Formation energy, mean nearest-neighbour distance and band gap calculated for crystals of two elements

Using SIESTA 5.4.2, the formation energy, mean nearest-neighbour distance and band gap of the 13 crystals of two elements collected in this table were computed with vdW-DF2. Unlike the other columns, the mean atomic mass comes from the formula alone, not from the calculations.

| crystal | structure | formation energy (eV/atom) | mean nearest-neighbour distance (Å) | band gap (eV) | mean atomic mass (u) |
|---|---|---|---|---|---|
| NiO2 | P-3m1 | -0.924 | 1.9336 | 0.67 | 30 |
| NaHg2 | P6/mmm | -0.437 | 3.1201 | 0.00 | 141 |
| AuO2 | Fd-3m | 0.229 | 2.1947 | 0.00 | 76 |
| Mg2Si | antifluorite | -0.166 | 2.7895 | 0.24 | 26 |
| Si3N4 | P6_3/m | -1.165 | 1.7682 | 4.25 | 20 |
| Zr8O13 | R-3 | -3.475 | 2.1314 | 0.57 | 45 |
| Ta2O5 | Cmmm | -3.206 | 1.9666 | 2.03 | 63 |
| ZnO | zinc blende | -1.737 | 2.0391 | 0.86 | 41 |
| Ta2O5 | I4/mmm | -3.060 | 1.9380 | 1.61 | 63 |
| NiO2 | Fd-3m | -0.938 | 1.9302 | 1.05 | 30 |
| Ta2O5 | Pbam | -3.138 | 1.8908 | 2.88 | 63 |
| Ta2O5 | Pmmn | -3.207 | 1.9311 | 2.23 | 63 |
| BeO | zinc blende | -3.040 | 1.6764 | 7.30 | 13 |

Among these crystals, NaHg2 has the largest mean nearest-neighbour distance, 3.1201 Å, and BeO the smallest mean nearest-neighbour distance, 1.6764 Å. There is a general tendency for the mean nearest-neighbour distance to be smaller where the band gap is larger. An exception is Ta2O5 (Cmmm): its band gap (2.03 eV) is larger than that of NiO2 (P-3m1) (0.67 eV), yet its mean nearest-neighbour distance, 1.9666 Å, is larger than that of NiO2 (P-3m1) (1.9336 Å).